The table holds band gaps for 10 crystals that contain phosphorus. The values come from PBE+D3 calculations run in GPAW 26.7.0. Structures had been relaxed with PBEsol before these calculations. The mean atomic mass is not a calculated result. It follows from the formula.

| crystal | band gap (eV) | mean atomic mass (u) |
|---|---|---|
| AlP (wurtzite) | 2.0 | 29 |
| Zn3AsP (Pmm2) | 0.0 | 60 |
| Al2Ga2Sb3P (Pm) | 0.0 | 74 |
| AlGaInP3 (Cm) | 1.6 | 51 |
| Ga2In2AsP3 (Pm) | 0.7 | 67 |
| Al5As4P (Imm2) | 1.4 | 47 |
| AlGaIn2As2P2 (C2) | 0.9 | 67 |
| SnP3 (R-3m) | 0.0 | 53 |
| In3BAs2P2 (Pm) | 0.0 | 71 |
| Al3Ga2As3P2 (Cm) | 1.5 | 51 |

On the whole, as band gap rises, mean atomic mass falls, with some departures. Ga2In2AsP3 goes against this: its band gap is larger than that of SnP3 (0.7 eV against 0.0 eV), yet its mean atomic mass is higher (67 u against 53 u).

Band gaps from PBE+D3 are usually smaller than measured ones. Whether each of these crystals can be made is not shown by such calculations. Some of them exist only on paper.